## Calculated formation energy and mean nearest-neighbour distance for crystals that contain titanium

For this part of the report we calculated the formation energy and mean nearest-neighbour distance of 12 crystals that contain titanium using rSCAN in VASP, and the results are collected in the table.

| crystal | formation energy (eV/atom) | mean nearest-neighbour distance (Å) |
|---|---|---|
| TiO2 (I4_1/amd) | -3.388 | 1.937 |
| TiO2 (P4_2/mnm) | -3.379 | 1.951 |
| HfTiPb2O6 (Pmm2) | -2.744 | 2.037 |
| BaTiO3 (R3m) | -3.422 | 2.062 |
| BaTi2PbO6 (P4/mmm) | -3.013 | 2.133 |
| Sr2TiNbO6 (P4/mmm) | -3.274 | 2.135 |
| Ti2SiN (R3m) | -1.322 | 2.222 |
| Ti2GaN (R3m) | -1.337 | 2.248 |
| Ti2AlN (R3m) | -1.303 | 2.260 |
| Ti2InN (R3m) | -1.218 | 2.312 |
| TiRuSb (half-Heusler) | -0.531 | 2.651 |
| TiW2 (I4/mmm) | -0.040 | 2.700 |

The formation energy ranges from -3.422 eV/atom for BaTiO3 up to -0.040 eV/atom for TiW2. When we compare the mean nearest-neighbour distance with the formation energy, we see that a larger mean nearest-neighbour distance usually comes with a higher formation energy. One case that goes against this is BaTiO3 compared with TiO2 (P4_2/mnm). With a mean nearest-neighbour distance of 2.062 Å against 1.951 Å, BaTiO3 has the larger mean nearest-neighbour distance, but its formation energy of -3.422 eV/atom is lower than the -3.379 eV/atom of TiO2 (P4_2/mnm). On average, the formation energy is -3.203 eV/atom for the 6 crystals that contain oxygen and -0.959 eV/atom for the rest.